**Crystals of space group Pc: computed lattice parameter c, lattice parameter b and mean nearest-neighbour distance**

Below you will find lattice parameter c, lattice parameter b and mean nearest-neighbour distance of 7 crystals of space group Pc. The numbers come from GFN1-xTB calculations run in tblite. Mean atomic mass is listed for reference only. It comes from the formula, not from the calculations.

```
crystal    mean atomic mass (u)  c (Å)  b (Å)  mean nearest-neighbour distance (Å)
In4As3P                   89.38   7.40   8.56                                 2.60
ZrWS4                     67.22   6.25   6.22                                 2.47
Ga3AlAs4                  66.98   7.01   8.09                                 2.46
AlGaIn2P4                 56.28   7.04   8.14                                 2.43
AlGaInP3                  50.74   6.98   8.03                                 2.42
AlGaAsP                   50.65   6.87   7.93                                 2.40
Al4As3P                   45.46   6.82   7.87                                 2.39
```

If you order the table by mean atomic mass, it is also ordered by mean nearest-neighbour distance, without exception. As usual with this kind of calculation, it is not clear that every crystal here can be made. Some exist only on paper.